This table contains 10 crystals that contain titanium. Their mean nearest-neighbour distance, density and band gap were not taken from experiment but calculated with PBE in CP2K. The mean atomic mass is not a calculated result but follows directly from the chemical formula.

```
crystal    structure  mean nearest-neighbour distance (Å)  density (g/cm³)  mean atomic mass (u)  band gap (eV)
TiHgB2O6         R-3                                 1.55            5.583                 36.61           2.02
HfTi3O8           P2                                 1.90            5.690                 37.51           2.67
CaTiO3           R3m                                 1.99            3.774                 27.19           2.37
Zr2HfTiO8       C222                                 2.02            5.392                 44.73           2.92
HfTi3N4         C2/m                                 2.11            7.734                 47.26           0.00
Ti2SnPbO6     P4/mmm                                 2.14            6.918                 51.76           1.27
HfTiPb2O6       I4/m                                 2.15            9.165                 73.68           2.16
TiVW2Si4        Pmm2                                 2.55            8.242                 72.35           0.00
TiNb3Se8        C2/m                                 2.56            5.861                 79.86           0.00
Cs2TiWBr6      P-3m1                                 2.87            4.929                 97.70           0.00
```

Of the crystals listed, 6 contain oxygen. Their mean band gap is 2.23 eV, against 0.00 eV for the remaining entries. In general, a larger band gap goes with a smaller mean nearest-neighbour distance in this table, although the relation does not hold for every pair. One deviation is found for Zr2HfTiO8 and TiHgB2O6. The band gap is 2.92 eV for Zr2HfTiO8 and 2.02 eV for TiHgB2O6, while the mean nearest-neighbour distance is 2.02 Å and 1.55 Å, so the mean nearest-neighbour distance of Zr2HfTiO8 is larger despite its larger band gap.